**Comparing mean nearest-neighbour distance and surface energy across films with (100) faces that contain oxygen**

Below, the table shows the mean nearest-neighbour distance and surface energy of 11 films with (100) faces that contain oxygen, as we calculate them with PET-OMAD-S in UPET.

```
crystal	crystal structure	film	mean nearest-neighbour distance (Å)	surface energy (J/m²)
CoPdO2(100)	R-3m	7.2 Å	1.881	1.34
HfO2(100)	Pca2_1	7.8 Å	1.987	1.43
WO2(100)	rutile	15.0 Å	1.943	1.65
TaNbO5(100)	Pmn2_1	5.8 Å	1.876	0.73
SrCaTi2O6(100)	I-42m	10.8 Å	1.971	0.98
Bi2SeO2(100)	I4/mmm	7.7 Å	2.305	0.58
CuSnO2(100)	P4/nmm	5.7 Å	2.016	0.57
WO3(100)	P4/ncc	13.4 Å	1.803	0.90
BaSrZr2O6(100)	I-42m	5.9 Å	2.099	1.01
LaCuTeO(100)	P4/nmm	4.2 Å	2.399	0.40
HfSiO4(100)	P-42_1m	4.5 Å	1.689	0.41
```

LaCuTeO(100) has the largest mean nearest-neighbour distance in the table (2.399 Å), and HfSiO4(100) has the smallest mean nearest-neighbour distance (1.689 Å). For this set of crystals, knowing the surface energy tells us little about the mean nearest-neighbour distance.